Computed electron affinity, ionisation energy, band gap and surface energy across films that contain arsenic

Calculations with PBEsol, carried out in GPAW 26.7.0, give the electron affinity, ionisation energy, band gap and surface energy of the 9 films that contain arsenic listed below.

| crystal | crystal structure | film | electron affinity (eV) | ionisation energy (eV) | band gap (eV) | surface energy (J/m²) |
|---|---|---|---|---|---|---|
| Al6Sb3AsP2(010) | Cm | 18.6 Å | 4.419 | 4.769 | 0.35 | 0.63 |
| BAs(110) | zinc blende | 6.8 Å | 4.896 | 5.257 | 0.36 | 1.68 |
| Ga3SbAs2(010) | Imm2 | 18.5 Å | 4.082 | 4.595 | 0.51 | 0.69 |
| Al2SbAs(11-20) | R3m | 12.6 Å | 4.351 | 4.985 | 0.63 | 0.64 |
| Ga3Sb2As(11-20) | P3m1 | 8.5 Å | 4.011 | 4.691 | 0.68 | 0.55 |
| Al3As2P(11-20) | P3m1 | 9.9 Å | 4.707 | 5.455 | 0.75 | 0.86 |
| AlInSbAs(11-20) | R3m | 3.9 Å | 3.990 | 4.935 | 0.94 | 0.36 |
| Ga4As3P(010) | Cm | 8.0 Å | 4.100 | 5.089 | 0.99 | 0.71 |
| AlAs(11-20) | wurtzite | 12.0 Å | 3.930 | 5.429 | 1.50 | 0.74 |

Among these crystals, the highest ionisation energy belongs to Al3As2P(11-20) (5.455 eV) and the lowest ionisation energy to Ga3SbAs2(010) (4.595 eV). Where the surface energy is higher, the ionisation energy is mostly higher too. Ga3SbAs2(010) and AlInSbAs(11-20) run against this tendency: the surface energy of Ga3SbAs2(010) is higher (0.69 J/m² against 0.36 J/m²), yet its ionisation energy is lower (4.595 eV against 4.935 eV).